## A data brief on crystals with the wurtzite structure: estimated Vickers hardness and lattice parameter c

The table below gives the estimated Vickers hardness and lattice parameter c of 7 crystals with the wurtzite structure, calculated with PET-OMAD-S+D3(BJ) in UPET 0.3.1.

```json
[
  {"crystal": "InSb", "estimated Vickers hardness (GPa)": 2.7, "c (Å)": 7.486},
  {"crystal": "AlSb", "estimated Vickers hardness (GPa)": 4.2, "c (Å)": 7.066},
  {"crystal": "InAs", "estimated Vickers hardness (GPa)": 3.6, "c (Å)": 6.990},
  {"crystal": "InP", "estimated Vickers hardness (GPa)": 4.6, "c (Å)": 6.751},
  {"crystal": "AlAs", "estimated Vickers hardness (GPa)": 5.1, "c (Å)": 6.526},
  {"crystal": "AlP", "estimated Vickers hardness (GPa)": 6.1, "c (Å)": 6.289},
  {"crystal": "AlN", "estimated Vickers hardness (GPa)": 17.9, "c (Å)": 4.952}
]
```

In most cases, a crystal whose lattice parameter c is larger has a lower estimated Vickers hardness. Compare AlSb with InAs: the lattice parameter c is 7.066 Å for AlSb and 6.990 Å for InAs, so AlSb has the larger lattice parameter c. Its estimated Vickers hardness, however, is higher, 4.2 GPa against 3.6 GPa.

Consider InP 4.6 GPa, InAs 3.6 GPa, InSb 2.7 GPa. Here a single element moves down its group, and each step gives a lower value of the estimated Vickers hardness. Taking only the 3 crystals that contain indium, the estimated Vickers hardness averages 3.6 GPa. The remaining crystals average 8.3 GPa. The estimated Vickers hardness is highest for AlN and lowest for InSb, with values of 17.9 GPa and 2.7 GPa.